**Calculated distance to the site's neighbours, density of states near the Fermi level and change in volume per atom across niobium-doped crystals**

We run VASP with PBEsol on 15 niobium-doped crystals and report their calculated distance to the site's neighbours, density of states near the Fermi level and change in volume per atom in the table.

| crystal | crystal structure | defect | mean distance to neighbours (Å) | DOS within 0.4 eV of the Fermi level (states/eV per atom) | change in volume (%) |
|---|---|---|---|---|---|
| HfTiN | Cmmm | Nb-doped, cell of 24 atoms | 2.1689 | 0.47 | −0.8 |
| ScRu | CsCl type | Nb-doped, cell of 32 atoms | 2.6778 | 0.78 | −0.2 |
| Sr2TiTaO6 | I4/m | Nb-doped, cell of 40 atoms | 2.0051 | 0.21 | −0.1 |
| Ta | bcc | Nb-doped, cell of 32 atoms | 2.8334 | 1.31 | 0.0 |
| Ta3AlC2 | P6_3/mmc | Nb-doped, cell of 48 atoms | 2.2129 | 0.20 | 0.0 |
| TiTaAl6 | P4/mmm | Nb-doped, cell of 32 atoms | 2.8180 | 0.32 | 0.0 |
| TiSi | Cmmm | Nb-doped, +1.2% biaxial strain in the (100) plane, cell of 32 atoms | 2.7565 | 0.59 | 0.1 |
| TiAl | P4/mmm | Nb-doped, cell of 32 atoms | 2.8237 | 0.85 | 0.2 |
| MoP | WC type | Nb-doped, +1.2% biaxial strain in the (0001) plane, cell of 36 atoms | 2.4760 | 0.42 | 0.3 |
| ZrTiCN | P4/mmm | Nb-doped, cell of 32 atoms | 2.2590 | 0.33 | 0.4 |
| ReWO6 | P4/mbm | Nb-doped, cell of 32 atoms | 1.9560 | 0.14 | 0.5 |
| TiO | NiAs type | Nb-doped, cell of 36 atoms | 2.1838 | 0.44 | 0.8 |
| TaW3Si8 | P4/mmm | Nb-doped, cell of 24 atoms | 2.6594 | 0.23 | 1.0 |
| TiVCN | R3m | Nb-doped, cell of 28 atoms | 2.1432 | 0.43 | 1.2 |
| Re3MoO12 | Pmmm | Nb-doped, cell of 32 atoms | 1.9500 | 0.17 | 1.4 |

At 1.31 states/eV per atom, the density of states near the Fermi level of Nb-doped Ta exceeds that of every other crystal here, and at 0.14 states/eV per atom, the density of states near the Fermi level of Nb-doped ReWO6 falls below all the rest. Where the distance to the site's neighbours is larger, the density of states near the Fermi level is usually higher too. An exception is Nb-doped TiTaAl6, whose distance to the site's neighbours of 2.8180 Å is larger than that of Nb-doped HfTiN (2.1689 Å), while its density of states near the Fermi level, 0.32 states/eV per atom, is lower than that of Nb-doped HfTiN, 0.47 states/eV per atom. Despite a similar distance to the site's neighbours, 2.8180 Å for Nb-doped TiTaAl6 and 2.8237 Å for Nb-doped TiAl, the two differ clearly in the density of states near the Fermi level: 0.32 states/eV per atom against 0.85 states/eV per atom.